### Lattice parameters a of crystals of space group P3m1 that contain nitrogen

For 8 crystals of space group P3m1 that contain nitrogen, lattice parameters a were calculated with rev-vdW-DF2 using Quantum ESPRESSO. The results are listed below. Mean atomic mass is taken from the formula and is not an output of the calculations.

| crystal | mean atomic mass (u) | a (Å) |
|---|---|---|
| InH2N | 33 | 3.5631 |
| GaH2N | 21 | 3.2109 |
| Ga8As3N5 | 53 | 3.2102 |
| AlH2N | 11 | 3.1549 |
| Al3B3As2N4 | 27 | 2.9634 |
| Al3B3P2N4 | 19 | 2.9532 |
| AlGa2B3N6 | 24 | 2.6444 |
| GaB5As2N4 | 27 | 2.5788 |

Of all entries, InH2N shows the largest lattice parameter a and GaB5As2N4 the smallest: 3.5631 Å against 2.5788 Å. Across these crystals, lattice parameter a and mean atomic mass vary without a clear connection. In the series AlH2N 3.1549 Å, GaH2N 3.2109 Å, InH2N 3.5631 Å, only one element changes, and lattice parameter a increases at every step.